Density, density of states near the Fermi level, formation energy and volume per atom in crystals that contain niobium

Using PBEsol as implemented in Quantum ESPRESSO, the density, density of states near the Fermi level, formation energy and volume per atom were computed for 10 crystals that contain niobium. The table summarizes these values.

| crystal | density (g/cm³) | DOS within 0.2 eV of the Fermi level (states/eV per atom) | formation energy (eV/atom) | volume per atom (Å³) |
|---|---|---|---|---|
| TaNbC2 (Pmma) | 11.30 | 0.4 | −0.5620 | 10.9 |
| Hf2NbCN2 (Imm2) | 11.94 | 0.3 | −1.4820 | 11.4 |
| Nb2VCN2 (P-3m1) | 7.66 | 0.6 | −0.9889 | 10.0 |
| NbCo2Ru (P4/mmm) | 10.35 | 1.0 | −0.1645 | 12.5 |
| Hf2TiNbN4 (R3m) | 10.80 | 0.4 | −1.7573 | 10.6 |
| TiNb2N3 (P-3m1) | 7.56 | 0.4 | −1.4651 | 10.1 |
| Ti4NbC2N3 (R3m) | 5.95 | 0.4 | −1.4521 | 9.8 |
| TaNbSe5 (I4mm) | 4.09 | 0.5 | −0.2181 | 38.8 |
| Nb4N3 (I4/mmm) | 8.42 | 0.4 | −1.2060 | 11.6 |
| Nb3VCN3 (P3m1) | 7.76 | 0.4 | −1.0745 | 10.3 |

The formation energy ranges from −1.7573 eV/atom for Hf2TiNbN4 to −0.1645 eV/atom for NbCo2Ru. Crystals with a higher formation energy tend to have a higher density of states near the Fermi level as well, although the relation is not strict. A case that does not fit is that of TaNbC2 and Nb2VCN2. The formation energy is −0.5620 eV/atom for TaNbC2 and −0.9889 eV/atom for Nb2VCN2, and the density of states near the Fermi level is 0.4 states/eV per atom and 0.6 states/eV per atom, so the crystal with the higher formation energy here has the lower density of states near the Fermi level. Of the crystals listed, 7 contain nitrogen. Their mean formation energy is −1.3466 eV/atom, while the mean for all others is −0.3149 eV/atom. Not all of these crystals are necessarily obtainable in practice, since calculations like these cannot show that, and some exist only on paper.